# Computed mean nearest-neighbour distance and ionisation energy for a set of films with (11-20) faces that contain arsenic

We begin with a table of 17 films with (11-20) faces that contain arsenic. It shows the mean nearest-neighbour distance and ionisation energy of each crystal, calculated in GPAW with PBEsol.

| crystal | crystal structure | film | mean nearest-neighbour distance (Å) | ionisation energy (eV) |
|---|---|---|---|---|
| AlBAs2(11-20) | R3m | 3.7 Å | 2.10 | 5.53 |
| GaBAs2(11-20) | R3m | 3.7 Å | 2.10 | 5.52 |
| Al3AsP2(11-20) | P3m1 | 5.9 Å | 2.36 | 5.50 |
| Cd2AsCl(11-20) | R3m | 6.6 Å | 2.51 | 5.37 |
| CdSnAsP(11-20) | R3m | 4.2 Å | 2.50 | 5.35 |
| Al2InAs3(11-20) | P3m1 | 8.2 Å | 2.47 | 5.25 |
| GaInAs2(11-20) | P3m1 | 8.3 Å | 2.49 | 5.16 |
| In3As2P(11-20) | P3m1 | 6.4 Å | 2.58 | 5.02 |
| AlInSbAs(11-20) | R3m | 8.6 Å | 2.57 | 4.95 |
| Mg2AsI(11-20) | R3m | 6.6 Å | 2.58 | 4.93 |
| Ga2BiAs(11-20) | R3m | 4.2 Å | 2.50 | 4.82 |
| Ga5Sb3As2(11-20) | R3m | 6.3 Å | 2.55 | 4.79 |
| Al2BiAs(11-20) | P3m1 | 8.5 Å | 2.52 | 4.78 |
| Tl3AsSe3(11-20) | R3m | 9.7 Å | 2.66 | 4.66 |
| AlBSbAs(11-20) | P3m1 | 7.5 Å | 2.24 | 4.54 |
| CaCdAsBr(11-20) | P-6m2 | 7.2 Å | 2.69 | 4.46 |
| BaAgAs(11-20) | P6_3/mmc | 4.6 Å | 2.76 | 3.45 |

Broadly speaking, the ionisation energy decreases as the mean nearest-neighbour distance increases in this set, so that a larger mean nearest-neighbour distance generally means a lower ionisation energy. The trend does not hold for In3As2P(11-20) and AlBSbAs(11-20). Although the mean nearest-neighbour distance of In3As2P(11-20) is larger (2.58 Å compared with 2.24 Å), its ionisation energy of 5.02 eV is higher than the 4.54 eV of AlBSbAs(11-20). The ionisation energy ranges from 3.45 eV for BaAgAs(11-20) to 5.53 eV for AlBAs2(11-20).